Point defects in crystals that contain selenium compared by gap between filled and empty levels and defect formation energy

For 9 point defects in crystals that contain selenium, the table gives the gap between filled and empty levels and defect formation energy that r2SCAN+D3(BJ) calculations in GPAW yield.

| crystal | crystal structure | defect | gap between filled and empty levels (eV) | defect formation energy (eV) |
|---|---|---|---|---|
| Mo2TeSeS2 | P3m1 | Te vacancy, cell of 23 atoms | 0.000 | 1.92 |
| Ga2SeS | R3m | Ga-on-S antisite, cell of 28 atoms | 0.000 | 3.72 |
| Al4Se3S | Cm | S interstitial, cell of 33 atoms | 1.649 | -1.22 |
| ZrSeS | P3m1 | S-on-Se antisite, cell of 27 atoms | 0.988 | -0.45 |
| HfSnSe3S | P3m1 | Se vacancy (site 2 of 3), cell of 23 atoms | 0.636 | 1.76 |
| Mo4TeSeS6 | Cm | Se-on-S antisite (site 4 of 6), cell of 24 atoms | 0.647 | 0.40 |
| W4Se3S5 | Cm | W vacancy (site 1 of 4), cell of 23 atoms | 0.056 | 5.64 |
| TiSnSeS3 | P3m1 | O interstitial, cell of 37 atoms | 0.320 | -0.87 |
| Sb6Te7Se2 | C2/m | Sb interstitial, cell of 31 atoms | 0.000 | 1.72 |

In most cases, a crystal with a larger gap between filled and empty levels shows a lower defect formation energy. The Se-on-S antisite in Mo4TeSeS6 runs against this tendency: its gap between filled and empty levels is larger than that of the O interstitial in TiSnSeS3 (0.647 eV against 0.320 eV), yet its defect formation energy is higher (0.40 eV against -0.87 eV). The W vacancy in W4Se3S5 and the Te vacancy in Mo2TeSeS2 also break the tendency: the W vacancy in W4Se3S5 has the larger gap between filled and empty levels, 0.056 eV against 0.000 eV, but its defect formation energy of 5.64 eV is higher than the 1.92 eV of the Te vacancy in Mo2TeSeS2.

The calculations treat the defects as neutral and take the pure elements as the source and sink of exchanged atoms.